# Data for films that contain niobium: surface energy, band gap, electron affinity and mean nearest-neighbour distance

The table lists the surface energy, band gap, electron affinity and mean nearest-neighbour distance of 9 films that contain niobium, calculated with r2SCAN in the unnamed code.

| crystal | crystal structure | film | surface energy (J/m²) | band gap (eV) | electron affinity (eV) | mean nearest-neighbour distance (Å) |
|---|---|---|---|---|---|---|
| NbAlO4(100) | P2_1 | 4.9 Å | 1.11 | 3.6 | 4.35 | 1.84 |
| NbNiO4(001) | P2/c | 9.9 Å | 1.19 | 0.6 | 6.98 | 1.86 |
| LiNbO3(11-20) | R3c | 5.2 Å | 1.08 | 3.8 | 3.27 | 1.87 |
| Li2NbBiO6(11-20) | R-3 | 7.8 Å | 1.17 | 1.5 | 5.81 | 1.93 |
| LiNbO2(11-20) | P6_3/mmc | 4.3 Å | 2.37 | 0.2 | 2.75 | 1.93 |
| NbGaO4(010) | Cmmm | 13.4 Å | 0.38 | 2.3 | 5.19 | 1.94 |
| LaNbO4(101) | I4_1/a | 14.6 Å | 1.03 | 4.6 | 0.90 | 1.95 |
| YNbO4(100) | P2_1 | 15.3 Å | 1.10 | 3.1 | 3.93 | 2.00 |
| NbN(110) | I4_1md | 17.5 Å | 2.95 | 0.4 | 2.47 | 2.18 |

A higher surface energy mostly goes with a smaller band gap in these crystals. A deviation: NbAlO4(100) has surface energy 1.11 J/m² and band gap 3.6 eV, while NbGaO4(010) has surface energy 0.38 J/m² and band gap 2.3 eV. Although the surface energy of NbAlO4(100) is higher, its band gap is larger. Of the crystals listed, LaNbO4(101) has the largest band gap (4.6 eV) and LiNbO2(11-20) the smallest (0.2 eV).